## Minimum direct gap, effective hole mass and effective electron mass for a set of crystals of four elements

We calculated the minimum direct gap, effective hole mass and effective electron mass of 9 crystals of four elements with PBE+D3, using GPAW, and collected the results in the table below. Before these calculations, all structures were relaxed with PBE+D3(BJ). Unlike the other columns, the mean atomic mass is simply worked out from the formula.

| crystal | minimum direct gap (eV) | hole mass (mₑ) | electron mass (mₑ) | mean atomic mass (u) |
|---|---|---|---|---|
| BiSbTeSe2 (R3m) | 0.339 | 0.1 | 0.12 | 123.26 |
| GaInTeSe (R3m) | 0.373 | 0.1 | 0.07 | 97.78 |
| Ga3InTeSe3 (P3m1) | 0.381 | 0.1 | 0.08 | 86.06 |
| GaIn3Se3S (P3m1) | 0.394 | 0.1 | 0.09 | 85.39 |
| GaIn2Se2S (Cm) | 0.409 | 0.2 | 0.09 | 81.56 |
| Ga3InSe3S (P3m1) | 0.692 | 0.2 | 0.12 | 74.12 |
| Ga4In4Se5S3 (P3m1) | 0.604 | 0.3 | 0.12 | 76.83 |
| LuTlPI (R3m) | 2.314 | 0.5 | 0.59 | 134.31 |
| CuAuO4F2 (C2) | 0.837 | 2.3 | 0.91 | 45.31 |

On the whole, the effective hole mass goes up with the effective electron mass: where the effective electron mass is larger, the effective hole mass is mostly larger too. One exception is BiSbTeSe2 compared with GaIn2Se2S: BiSbTeSe2 has the larger effective electron mass of the two (0.12 mₑ against 0.09 mₑ), yet its effective hole mass is smaller (0.1 mₑ against 0.2 mₑ). Keep in mind that these calculations say nothing about whether each crystal can actually be made. Some are known only on paper.